**Results for point defects in crystals that contain silicon: density of states near the Fermi level and distance to the site's neighbours**

This memo collects calculated density of states near the Fermi level and distance to the site's neighbours for 14 point defects in crystals that contain silicon. The calculations were run with r2SCAN in the unnamed code.

```
crystal     crystal structure                                                             defect  DOS within 0.4 eV of the Fermi level (states/eV per atom)  mean distance to neighbours (Å)
SiSn2Pb                P2_1/m                                         As-doped, cell of 32 atoms                                                       0.14                             2.69
NiSi                     Pnma                                         Cu-doped, cell of 32 atoms                                                       0.27                             2.50
Al7Si                  P4/mmm                                         Cd-doped, cell of 64 atoms                                                       0.38                             2.87
TiSi2                    Fddd                                                           6.25% Mg                                                       0.33                             2.77
Fe5SiB2                I4/mcm                                          C-doped, cell of 32 atoms                                                       0.53                             2.12
SiGe2Sn                    Pm                                                           16.7% Sb                                                       0.25                             2.80
W2Mo3Si3                 Ibam                                         Ge-doped, cell of 32 atoms                                                       0.55                             2.59
WSiGe                    Pmmn                                         As-doped, cell of 24 atoms                                                       0.19                             2.70
TaSiC2                   P3m1                                         Ga-doped, cell of 32 atoms                                                       0.18                             2.05
MoSiC                    I4mm                                         Ga-doped, cell of 27 atoms                                                       0.51                             2.58
MoSi7C8                   R3m                                                            4.17% N                                                       0.15                             1.91
ZrCuSi2                P4/nmm  Ge-doped, −1% biaxial strain in the (001) plane, cell of 32 atoms                                                       0.32                             2.45
Ti3TaSi3Ge               Pmm2                                         Nb-doped, cell of 32 atoms                                                       0.51                             2.85
CaSi2                    R-3m                 6.25% Sb, −1.2% biaxial strain in the (0001) plane                                                       0.25                             2.58
```

Knowing the density of states near the Fermi level of a crystal in this table says little about its distance to the site's neighbours. The density of states near the Fermi level ranges from 0.14 states/eV per atom for As-doped SiSn2Pb to 0.55 states/eV per atom for Ge-doped W2Mo3Si3.